For 10 iron vacancies, the defect formation energy, density of states near the Fermi level and maximum atomic spin moment were calculated in VASP 6.6.1 at the PBEsol level and are listed in the table.

```
crystal,crystal structure,defect,defect formation energy (eV),DOS within 0.4 eV of the Fermi level (states/eV per atom),max. spin moment of an atom (μB)
FePd3,Cu3Au type,"Fe vacancy, cell of 31 atoms",1.4,1.0,3.23
Fe3Pt,Cu3Au type,"Fe vacancy, cell of 31 atoms",1.7,1.2,2.74
Fe6PdPt,P4/mmm,"Fe vacancy (site 2 of 2), cell of 31 atoms",1.6,1.1,2.71
FeCo6Pt,P4/mmm,"Fe vacancy, cell of 31 atoms",2.2,1.2,2.49
Fe,bcc,"Fe vacancy, cell of 31 atoms",2.5,1.0,2.23
FeCoB,Ima2,"Fe vacancy, +1.5% biaxial strain in the (001) plane, cell of 23 atoms",2.3,0.9,2.02
FeCo2NiB2,Cm,"Fe vacancy, cell of 35 atoms",1.8,1.0,1.99
ScHfFe4,F-43m,"Fe vacancy, cell of 23 atoms",2.9,1.0,1.61
FeCoB2,Pmn2_1,"Fe vacancy, cell of 31 atoms",1.9,0.7,1.31
AlFe3N4,R3m,"Fe vacancy (site 1 of 3), cell of 31 atoms",2.3,0.5,0.00
```

Sorting by maximum atomic spin moment roughly sorts by density of states near the Fermi level too: a larger maximum atomic spin moment mostly goes with a higher density of states near the Fermi level. The tendency does not hold for the Fe vacancy in FePd3 and the Fe vacancy in FeCo6Pt. With a maximum atomic spin moment of 3.23 μB against 2.49 μB, the Fe vacancy in FePd3 still has a density of states near the Fermi level of 1.0 states/eV per atom, which is lower than the 1.2 states/eV per atom of the Fe vacancy in FeCo6Pt. Likewise, the Fe vacancy in FeCoB has a larger maximum atomic spin moment than the Fe vacancy in ScHfFe4 (2.02 μB against 1.61 μB) but a density of states near the Fermi level that is lower (0.9 states/eV per atom against 1.0 states/eV per atom).

Defect energies are given for neutral defects, with atoms exchanged with the pure elements.